For 6 crystals of space group P4_2/mnm that contain oxygen, the mean nearest-neighbour distance and lattice parameter c were calculated with LDA+U using VASP, and the results are collected below. The mean atomic mass in the table is not a calculated result. It follows directly from the formula.

| crystal | mean nearest-neighbour distance (Å) | mean atomic mass (u) | c (Å) |
|---|---|---|---|
| WO2 | 1.9578 | 71.95 | 2.6590 |
| HfO2 | 2.0604 | 70.16 | 3.1803 |
| MoO2 | 1.9789 | 42.65 | 3.1741 |
| NbO2 | 2.0179 | 41.63 | 2.8961 |
| TiO2 | 1.9612 | 26.62 | 2.9874 |
| SiO2 | 1.7601 | 20.03 | 2.6729 |

The lattice parameter c ranges from 2.6590 Å for WO2 up to 3.1803 Å for HfO2. The lattice parameter c mostly rises along with the mean nearest-neighbour distance. WO2 and SiO2 go against this: WO2 has a mean nearest-neighbour distance of 1.9578 Å and SiO2 one of 1.7601 Å, but the lattice parameter c is 2.6590 Å for WO2 and 2.6729 Å for SiO2, so that of WO2 is smaller.